For 6 crystals that contain nickel, the table shows the density of states near the Fermi level and maximum atomic orbital moment. These were obtained from PBEsol+SOC calculations in VASP. Before these calculations, the structures were relaxed with r2SCAN. Unlike the other columns, the mean atomic mass comes from the formula alone.

```
crystal  structure  DOS within 0.2 eV of the Fermi level (states/eV per atom)  mean atomic mass (u)  max. orbital moment of an atom (μB)
Al2CoNi    Heusler                                                        0.7                    43                                0.016
LiNi8       I4/mmm                                                        1.6                    53                                0.047
CaNiO2      P4/mmm                                                        0.6                    33                                0.058
NiAuO2        R-3m                                                        0.6                    72                                0.059
Fe7Ni2       P-31m                                                        0.9                    56                                0.073
CoNiSe2       R-3m                                                        0.9                    69                                0.153
```

Crystals with a higher mean atomic mass mostly have a larger maximum atomic orbital moment as well. There are exceptions. The tendency fails for Al2CoNi and CaNiO2. Of the two, Al2CoNi has the higher mean atomic mass, with 43 u against 33 u. But the maximum atomic orbital moment of Al2CoNi is smaller: 0.016 μB against 0.058 μB. The maximum atomic orbital moment of CoNiSe2 is 0.153 μB, the largest in the table. The maximum atomic orbital moment of Al2CoNi is 0.016 μB, the smallest.